Results for crystals of space group Pm: effective hole mass, volume per atom and band gap

Below are effective hole mass, volume per atom and band gap for 6 crystals of space group Pm. These are calculated values, obtained with r2SCAN in VASP 6.6.1.

```json
[
  {"crystal": "Si5GeSn2", "hole mass (mₑ)": 0.15, "volume per atom (Å³)": 23.8, "band gap (eV)": 0.56},
  {"crystal": "ScAlGaInAs4", "hole mass (mₑ)": 0.18, "volume per atom (Å³)": 25.6, "band gap (eV)": 0.98},
  {"crystal": "AlGa7C6", "hole mass (mₑ)": 0.40, "volume per atom (Å³)": 12.2, "band gap (eV)": 0.71},
  {"crystal": "YSc3Al2N6", "hole mass (mₑ)": 0.50, "volume per atom (Å³)": 11.6, "band gap (eV)": 1.41},
  {"crystal": "KNaH2Se2", "hole mass (mₑ)": 0.81, "volume per atom (Å³)": 22.8, "band gap (eV)": 3.03},
  {"crystal": "ZrSi2GeO8", "hole mass (mₑ)": 1.68, "volume per atom (Å³)": 9.4, "band gap (eV)": 2.05}
]
```

Where the effective hole mass is larger, the band gap is mostly larger too. The tendency does not hold for AlGa7C6 and ScAlGaInAs4. Here AlGa7C6 has the larger effective hole mass, 0.40 mₑ against 0.18 mₑ, but a smaller band gap, 0.71 eV against 0.98 eV. For KNaH2Se2 the band gap is 3.03 eV, the largest value here. For Si5GeSn2 it is 0.56 eV, the smallest value. The 3 crystals that contain aluminium have a mean band gap of 1.03 eV. The others have a mean of 1.88 eV.